# Crystals of space group P-31m: calculated extinction coefficient at 193 nm and lattice parameter a

The extinction coefficient at 193 nm and lattice parameter a of 7 crystals of space group P-31m were determined by r2SCAN calculations in VASP 6.6.1 and are presented below. The mean atomic mass listed in the table is derived from the composition rather than from the calculations.

```
crystal  extinction coefficient at 193 nm   a (Å)  mean atomic mass (u)
SrBi2O6                             0.589  5.5857                  66.8
Mo2Si                               2.606  5.8667                  73.3
MgW2O6                              0.608  4.9841                  54.2
W2Si                                2.650  5.8399                 131.9
BaW2O6                              0.927  5.4239                  66.8
SrW2O6                              0.972  5.3757                  61.3
CaW2O6                              0.704  5.1051                  56.0
```

A higher mean atomic mass is, for the most part, accompanied by a higher extinction coefficient at 193 nm. This tendency is not without exceptions. Although SrBi2O6 has the higher mean atomic mass (66.8 u against 56.0 u for CaW2O6), its extinction coefficient at 193 nm of 0.589 is lower than that of CaW2O6, 0.704. Of all entries, W2Si shows the highest extinction coefficient at 193 nm, 2.650, whereas the extinction coefficient at 193 nm of SrBi2O6, 0.589, is the lowest.